Crystals of space group C2/m that contain cobalt: calculated density, degree of spin polarisation near the Fermi level, density of states near the Fermi level and maximum atomic spin moment

We report the density, degree of spin polarisation near the Fermi level, density of states near the Fermi level and maximum atomic spin moment of 13 crystals of space group C2/m that contain cobalt, calculated at the PBE level with GPAW.

| crystal | density (g/cm³) | degree of spin polarisation (%) | DOS within 0.2 eV of the Fermi level (states/eV per atom) | max. spin moment of an atom (μB) |
|---|---|---|---|---|
| CoRh | 10.52 | 8.7 | 1.605 | 1.787 |
| CoRu | 10.83 | 8.2 | 1.286 | 1.023 |
| CoNi2Pt | 12.54 | 72.4 | 1.268 | 1.788 |
| Co3Pd | 9.62 | 72.4 | 1.033 | 1.829 |
| Co3Cu | 8.89 | 68.0 | 1.012 | 1.707 |
| CoPt | 15.57 | 66.1 | 0.979 | 1.940 |
| FeCo | 8.28 | 64.0 | 0.834 | 2.630 |
| Co2Cu4Ag | 9.01 | 63.5 | 0.793 | 1.669 |
| AlCo | 5.87 | 24.8 | 0.690 | 0.555 |
| FeCo2Te4 | 8.21 | 13.7 | 0.666 | 1.185 |
| Co2NiSn2S2 | 7.03 | 9.8 | 0.546 | 0.669 |
| LaYCo4P4 | 6.63 | 1.4 | 0.449 | 0.752 |
| Sc2CoRuO6 | 5.20 | 94.6 | 0.391 | 1.300 |

The density and the density of states near the Fermi level broadly rise together: where the density is higher, the density of states near the Fermi level is mostly higher. An exception appears for CoPt and CoRh, where CoPt has the higher density (15.57 g/cm³ against 10.52 g/cm³) but a lower density of states near the Fermi level (0.979 states/eV per atom against 1.605 states/eV per atom). In this set, the density spans 5.20 g/cm³ (Sc2CoRuO6) to 15.57 g/cm³ (CoPt).